Each of the 19 crystals of three elements below was calculated with HISS in the unnamed code, and the table gives the resulting shear modulus and bulk modulus.

```
crystal                    shear modulus (GPa)  bulk modulus (GPa)
TaV3C4 (Pm-3m)                          261.94              358.76
CaSiO3 (cubic perovskite)               179.82              259.74
TaW2Mo (Heusler)                        117.82              299.35
HfSnO4 (Cmmm)                           112.94              236.25
TiNiGe (half-Heusler)                   100.27              175.31
TiAlPt2 (P4/mmm)                        100.22              219.42
TiPtGe (half-Heusler)                    77.24              184.01
HfCdN2 (P3m1)                            75.39              194.18
Al2CuIr (Heusler)                        61.93              189.25
Y3AlO (Pm-3m)                            56.68               91.42
Y3GaO (Pm-3m)                            52.83               92.23
Y3InO (Pm-3m)                            50.75               88.41
Mg2Sc6C (Fm-3m)                          47.08               65.11
Mg3ZnSi2 (Pn-3m)                         46.69               62.25
Be4CdTe5 (I-4m2)                         35.44               58.25
TiAlAg2 (P4/mmm)                         33.38               97.63
MgZnS2 (P3m1)                            27.14               70.26
ZnCd3Te4 (P3m1)                          17.31               44.19
CsBaBr3 (Pnma)                            6.17               14.21
```

Crystals with a higher shear modulus mostly have a higher bulk modulus as well, though not in every case. This does not hold for TiNiGe against HfCdN2. With 100.27 GPa its shear modulus is higher than the 75.39 GPa of HfCdN2, but its bulk modulus is lower: 175.31 GPa compared with 194.18 GPa. The shear modulus ranges from 6.17 GPa for CsBaBr3 up to 261.94 GPa for TaV3C4.